The table below lists the densities of states near the Fermi level of 12 crystals that contain niobium, calculated with r2SCAN in VASP. It should be added that the mean atomic mass follows from the formula alone and is not an outcome of the calculations.

```
crystal     structure  mean atomic mass (u)  DOS within 0.2 eV of the Fermi level (states/eV per atom)
Ti4NbN5          I4/m                    35                                                       0.36
Zr2Nb3C2N3        R3m                    53                                                       0.33
ZrNb2CN2         Imm2                    53                                                       0.32
Ti2TaNbN4         R3m                    53                                                       0.42
TaNbO4           Cmmm                    56                                                       0.46
TiTaNb2N4        P4mm                    59                                                       0.44
ZrHfNb2N4        Pmm2                    64                                                       0.42
Nb4AsP3            C2                    67                                                       0.11
TaNb2CN2        P-3m1                    68                                                       0.42
Nb2Mo3         I4/mmm                    95                                                       0.52
TaNb4Ru5         C2/m                   106                                                       0.67
Ta3Nb3Zn4        Amm2                   108                                                       0.81
```

The density of states near the Fermi level ranges from 0.11 states/eV per atom for Nb4AsP3 to 0.81 states/eV per atom for Ta3Nb3Zn4. Crystals with a higher density of states near the Fermi level tend to have a higher mean atomic mass as well, although the trend is not without exceptions.

An exception is Ti2TaNbN4. Its density of states near the Fermi level (0.42 states/eV per atom) is higher than that of Nb4AsP3 (0.11 states/eV per atom), yet its mean atomic mass, 53 u, is lower than the 67 u of Nb4AsP3. A further exception concerns TaNbO4 and TaNb2CN2: TaNbO4 has the higher density of states near the Fermi level (0.46 states/eV per atom against 0.42 states/eV per atom), yet its mean atomic mass is lower than that of TaNb2CN2 (56 u against 68 u). The mean density of states near the Fermi level is 0.54 states/eV per atom for the 6 entries that contain tantalum and 0.34 states/eV per atom for all other entries.